**Films that contain nitrogen: electron affinity and band gap**

What this table holds is the electron affinity and band gap of 8 films that contain nitrogen. None of it is measured: every value comes from PBEsol calculations run in GPAW. The geometries used here come from an earlier relaxation with LDA.

```
crystal	crystal structure	film	electron affinity (eV)	band gap (eV)
Si2GeN4(010)	P2_1/m	4.4 Å	5.07	0.69
GaInN2(11-20)	P3m1	8.3 Å	4.58	0.81
Si15P2N18(0001)	–	7 Å, P at the surface	4.30	1.33
GaInAsN(11-20)	R3m	7.1 Å	4.24	0.23
Si15As2N18(0001)	–	7 Å, As at the surface	3.95	1.22
Si3N4(0001)	–	7 Å, N at the surface	3.79	1.77
Si15Sb2N18(0001)	–	7 Å, Sb at the surface	3.55	1.51
Si2N2O(010)	Cmc2_1	5.5 Å	3.21	2.91
```

Looking across the table, a larger band gap tends to come with a smaller electron affinity. An exception is GaInN2(11-20): its band gap is larger than that of GaInAsN(11-20) (0.81 eV against 0.23 eV), yet its electron affinity is larger (4.58 eV against 4.24 eV).